# The density of states near the Fermi level and work function of films that contain silicon from calculation

Below are the density of states near the Fermi level and work function of 8 films that contain silicon. They were calculated, not measured. The method was PBE, and the program was GPAW. The calculations used structures relaxed earlier with PBEsol.

```
crystal         crystal structure                    film  DOS within 0.2 eV of the Fermi level (states/eV per atom)  work function (eV)
Ti2SiGe(010)                 Cmmm                   8.6 Å                                                      0.744                3.69
TiSi2(100)                   Fddd                   3.6 Å                                                      0.633                3.89
ZrSi(010)                    Pnma                   3.8 Å                                                      0.598                3.86
TiWSi4(110)                  F222                   4.0 Å                                                      0.580                4.22
TiWSi2Ge2(110)               F222                   4.1 Å                                                      0.548                4.21
WSiGe(100)                   I4mm                   4.9 Å                                                      0.474                4.78
TiNiSi2(100)                    –  8 Å, Ti at the surface                                                      0.451                4.28
SiP2(001)                    Pa-3                  11.4 Å                                                      0.095                4.98
```

- No crystal in the table exceeds the work function of SiP2(001), which is 4.98 eV. None falls below that of Ti2SiGe(010), which is 3.69 eV.
- In most pairs of crystals, the one with the larger work function has the lower density of states near the Fermi level.
- An exception appears with TiSi2(100) and ZrSi(010). With 3.89 eV, TiSi2(100) has the larger work function, while ZrSi(010) has 3.86 eV. The density of states near the Fermi level of TiSi2(100), 0.633 states/eV per atom, is higher than the 0.598 states/eV per atom of ZrSi(010).